This table records the bulk modulus, shear modulus and minimum optical phonon frequency obtained for 10 crystals that contain antimony. All values were calculated with PET-OMat-S in UPET 0.3.1.

```
crystal      structure  bulk modulus (GPa)  shear modulus (GPa)  min. optical phonon at Γ (cm⁻¹)
Li2AgSb           Cmcm               30.14                 16.3                             27.9
In2AuSb2          C2/c               58.10                 17.6                             40.8
In2SbP            R-3m               49.83                 18.5                             60.2
SrYbMg4Sb4        P2/m               42.08                 19.9                             35.0
InBSb2           P-4m2               55.37                 22.3                             51.0
Al5Bi2Sb3          R3m               43.74                 25.8                             30.9
Al2In2SbAs3         Pm               52.50                 28.9                             51.2
Al3Sb2As         I-4m2               53.67                 31.3                             63.7
Al8Sb3As5           Cm               58.62                 34.1                             51.5
Al2Ga2SbN3          Pm               96.95                 52.6                             81.4
```

- A higher bulk modulus generally went together with a higher minimum optical phonon frequency.
- One exception was In2AuSb2: its bulk modulus was higher than that of In2SbP (58.10 GPa against 49.83 GPa), yet its minimum optical phonon frequency was lower (40.8 cm⁻¹ against 60.2 cm⁻¹).
- The comparison of Al8Sb3As5 with Al3Sb2As gave another exception. Al8Sb3As5 had the higher bulk modulus, at 58.62 GPa against 53.67 GPa, and yet its minimum optical phonon frequency was lower, at 51.5 cm⁻¹ against 63.7 cm⁻¹.
- At 96.95 GPa, Al2Ga2SbN3 showed the highest bulk modulus of the table. Li2AgSb showed the lowest bulk modulus, at 30.14 GPa.